Computed Young's modulus and band gap of crystals of space group P2_1/c

For 6 crystals of space group P2_1/c, the table gives the Young's modulus and band gap as calculated with PBEsol. The calculations were run in VASP.

| crystal | Young's modulus (GPa) | band gap (eV) |
|---|---|---|
| PdSeS | 55.47 | 0.0 |
| KAuO2 | 63.75 | 0.9 |
| MgAs4 | 67.70 | 0.0 |
| HfS2 | 111.45 | 0.7 |
| CaMgO4 | 113.99 | 3.4 |
| PdPtAs4 | 193.50 | 0.0 |

I don't see a clear connection between the band gap and the Young's modulus in these results. With PBEsol, the calculated band gaps tend to come out smaller than the measured values.